### Computed minimum direct gap and ionisation energy across films that contain antimony

The table lists minimum direct gap and ionisation energy for 19 films that contain antimony, calculated with HSE06 in VASP 6.6.1. The crystal structures come from an earlier relaxation with PBEsol.

\begin{tabular}{lrrrr}
\hline
crystal & crystal structure & film & minimum direct gap (eV) & ionisation energy (eV) \\
\hline
Ga3SbAs2(11-20) & P3m1 & 8.2 Å & 1.754 & 5.193 \\
AlIn2Sb2P(010) & Imm2 & 8.8 Å & 1.070 & 4.916 \\
Al2GaSb3(010) & Imm2 & 19.6 Å & 1.767 & 5.110 \\
Al4BSb5(100) & Imm2 & 8.4 Å & 1.051 & 5.263 \\
Ca4Sb2Se(11-20) & P-6m2 & 5.0 Å & 1.251 & 3.366 \\
CdSb(001) & Pbca & 4.3 Å & 1.775 & 4.818 \\
InSb(10-10) & wurtzite & 4.0 Å & 2.045 & 5.209 \\
Ga3SbAsP(11-20) & P3m1 & 8.1 Å & 1.935 & 5.276 \\
In3SbP2(100) & I-4m2 & 4.3 Å & 1.768 & 5.105 \\
Al4GaSb5(11-20) & R3m & 8.7 Å & 1.752 & 5.197 \\
In2SbAs(11-20) & R3m & 4.5 Å & 2.149 & 5.313 \\
In3Sb2As(100) & I-4m2 & 9.1 Å & 1.256 & 4.975 \\
In3SbAs2(11-20) & P3m1 & 4.4 Å & 2.208 & 5.363 \\
AlInSbP(11-20) & P3m1 & 8.5 Å & 2.053 & 5.528 \\
La2Zn2SbPO2(100) & – & 8 Å, P at the surface & 1.407 & 3.089 \\
Sb4Te5Se(010) & C2/m & 4.2 Å & 1.815 & 5.303 \\
LiSbTe2(10-10) & P-3m1 & 7.4 Å & 1.561 & 5.420 \\
ScPdSb(110) & half-Heusler & 8.9 Å & 0.450 & 3.913 \\
Na3Sb(0001) & P6\_3/mmc & 4.7 Å & 1.110 & 3.066 \\
\hline
\end{tabular}

The minimum direct gap is largest for In3SbAs2(11-20), at 2.208 eV, and smallest for ScPdSb(110), at 0.450 eV. Across the table, ionisation energies and minimum direct gaps mostly rise together. Exceptions exist, among them Al4BSb5(100) and CdSb(001). The ionisation energy of Al4BSb5(100) is higher (5.263 eV versus 4.818 eV), while its minimum direct gap is smaller (1.051 eV versus 1.775 eV).